The table below lists the c-axis Drude plasma energy, Fermi velocity, c-axis product of resistivity and mean free path and density of states near the Fermi level of 6 crystals of two elements, all calculated with PBEsol in VASP 6.6.1.

| crystal | structure | c-axis Drude plasma energy (eV) | mean Fermi velocity (×10⁵ m/s) | c-axis product of resistivity and mean free path (×10⁻¹⁶ Ω m²) | DOS within 0.2 eV of the Fermi level (states/eV per atom) |
|---|---|---|---|---|---|
| NbGa3 | I4/mmm | 2.47 | 3.508 | 35.49 | 0.158 |
| Zr3In | I4/mmm | 2.92 | 3.121 | 20.52 | 0.939 |
| Rh3Mo | P-6m2 | 4.48 | 3.593 | 11.60 | 1.135 |
| PtIr | WC type | 7.13 | 3.366 | 3.80 | 1.684 |
| Pt2Rh | CdI2 type | 7.94 | 3.728 | 3.72 | 1.805 |
| W2Mo | CdI2 type | 7.94 | 7.926 | 7.40 | 0.499 |

Between NbGa3, at 0.158 states/eV per atom, and Pt2Rh, at 1.805 states/eV per atom, lie the densities of states near the Fermi level of all the other crystals. Sort the crystals by c-axis product of resistivity and mean free path, and their densities of states near the Fermi level mostly run the other way. With a c-axis product of resistivity and mean free path of 20.52 ×10⁻¹⁶ Ω m², Zr3In outranks W2Mo at 7.40 ×10⁻¹⁶ Ω m². Its density of states near the Fermi level, however, comes out higher: 0.939 states/eV per atom for Zr3In against 0.499 states/eV per atom for W2Mo.